Fermi velocity and mean nearest-neighbour distance across a set of crystals that contain yttrium

For 6 crystals that contain yttrium, the table gives Fermi velocity and mean nearest-neighbour distance as calculated with SCAN in GPAW. The mean atomic mass is not a result of the calculations but follows directly from the formula.

| crystal | structure | mean atomic mass (u) | mean Fermi velocity (×10⁵ m/s) | mean nearest-neighbour distance (Å) |
|---|---|---|---|---|
| YAl3 | Cu3Au type | 42.46 | 8.4 | 2.9987 |
| YS | rock salt | 60.48 | 8.9 | 2.7588 |
| YGa3 | Cu3Au type | 74.52 | 8.1 | 2.9910 |
| YAu | CsCl type | 142.94 | 7.3 | 3.0837 |
| LiY2Pt | Heusler | 94.96 | 3.6 | 3.0330 |
| YTl3 | Cu3Au type | 175.51 | 6.9 | 3.3186 |

On the whole, the crystals with a larger mean nearest-neighbour distance are those with a lower Fermi velocity, with some exceptions. Compare YAl3 with YGa3: YAl3 has the larger mean nearest-neighbour distance, 2.9987 Å against 2.9910 Å, and still its Fermi velocity (8.4 ×10⁵ m/s) is higher than that of YGa3 (8.1 ×10⁵ m/s).